# Table of formation energy and net spin moment per atom for crystals that contain phosphorus

For 15 crystals that contain phosphorus, we report the formation energy and net spin moment per atom as obtained from calculations with PBEsol, run in Quantum ESPRESSO. The mean atomic mass listed here follows from the formula and is therefore independent of the calculations.

```
crystal      structure  formation energy (eV/atom)  net moment per atom (μB)  mean atomic mass (u)
Fe2PSe5       I4_1/amd                       0.064                      0.00                 67.19
CrP4H12ICl2       C2/m                      -0.273                      0.15                 19.29
MnCo2WP2        Pmn2_1                      -0.596                      0.53                 69.77
MnFe2Co3P3        Amm2                      -0.645                      0.80                 48.48
ScMnNi2P2       Pmn2_1                      -0.904                      0.53                 46.54
MnAsPO6           P312                      -1.626                      0.56                 28.54
Fe2PO5        I4_1/amd                      -1.735                      0.00                 27.83
Fe2P2O7           C2/m                      -1.808                      0.73                 25.97
MnP2O6           P-31m                      -1.981                      0.56                 23.65
CrPO5             P4/n                      -2.008                      0.14                 23.28
LiMnPO4            R-3                      -2.084                      0.71                 22.41
LiVP3HO10           C2                      -2.145                      0.12                 19.49
LiVPO5            C2/m                      -2.345                      0.12                 21.11
LiVPO5            Pnma                      -2.419                      0.12                 21.11
BaMoP2O8          C2/m                      -2.443                      0.17                 35.27
```

In this table, the mean atomic mass and the net spin moment per atom show no clear relation to each other. A close match in mean atomic mass does not imply a close match in net spin moment per atom, as the comparison of MnP2O6 and CrPO5 shows: their mean atomic masses are 23.65 u and 23.28 u, their net spin moments per atom 0.56 μB and 0.14 μB.